The table below gives the density and volume per atom of 15 crystals with the hcp structure, calculated with PBE+SOC in VASP.

```
crystal  density (g/cm³)  volume per atom (Å³)
Ni                   8.9                  10.9
Ru                  12.2                  13.8
Rh                  12.1                  14.1
Os                  22.1                  14.3
Pd                  11.5                  15.4
Au                  18.4                  17.8
Ge                   6.3                  19.3
Hf                  13.2                  22.4
In                   6.9                  27.7
Te                   6.7                  31.8
Pb                  10.7                  32.2
Y                    4.5                  32.8
La                   6.2                  37.5
Ba                   3.6                  63.7
Rb                   1.6                  91.2
```

Of the crystals listed, Os has the highest density, at 22.1 g/cm³, and Rb the lowest density, at 1.6 g/cm³. There is a general tendency for the volume per atom to be smaller where the density is higher, although the pattern is not strict.

An exception is Au compared with Ni: although the density of Au is higher (18.4 g/cm³ against 8.9 g/cm³), its volume per atom is larger (17.8 Å³ against 10.9 Å³). Mean atomic mass decides the comparison here. At 197.0 u for Au and 58.7 u for Ni, it more than offsets the larger volume per atom of Au, which is why Au is denser.